**Calculated minimum direct gap, formation energy and mean nearest-neighbour distance for crystals that contain cadmium**

This table covers 13 crystals that contain cadmium. Its columns hold the minimum direct gap, formation energy and mean nearest-neighbour distance, which we obtain from PBEsol calculations in VASP. Unlike the other columns, the mean atomic mass is not a calculated result but follows from the formula.

| crystal | minimum direct gap (eV) | formation energy (eV/atom) | mean nearest-neighbour distance (Å) | mean atomic mass (u) |
|---|---|---|---|---|
| LiCdPO4 (Pnma) | 3.316 | -2.12 | 1.726 | 30.6 |
| Na2CdSiO4 (C222_1) | 2.528 | -2.07 | 1.870 | 31.3 |
| TaVCdO6 (P-1) | 2.299 | -2.34 | 1.838 | 48.9 |
| CdTiO3 (R32) | 2.062 | -2.28 | 2.008 | 41.7 |
| CdPbSe2 (P3m1) | 1.513 | -0.40 | 2.706 | 119.4 |
| MgCdTe2 (Pmc2_1) | 1.480 | -0.59 | 2.792 | 98.0 |
| Cd2Ge2N3Cl3 (R3) | 1.131 | -0.25 | 2.126 | 51.8 |
| YInCd2O5 (P6_3/mmc) | 0.971 | -1.92 | 2.165 | 56.5 |
| Mg2Zn5CdO8 (Cm) | 0.814 | -1.72 | 1.982 | 38.5 |
| MgCd4Se5 (I-4m2) | 0.808 | -0.69 | 2.617 | 86.9 |
| ZnCd4Se5 (I-4m2) | 0.550 | -0.57 | 2.583 | 91.0 |
| Cd5Se4S (I-4m2) | 0.547 | -0.57 | 2.607 | 91.0 |
| MnCdO3 (I4/mcm) | 0.229 | -1.43 | 1.966 | 43.1 |

Crystals with a larger mean nearest-neighbour distance mostly have a higher mean atomic mass as well. Compare Mg2Zn5CdO8 and TaVCdO6. The mean nearest-neighbour distance of Mg2Zn5CdO8 is larger, 1.982 Å against 1.838 Å, but its mean atomic mass is lower: 38.5 u against 48.9 u.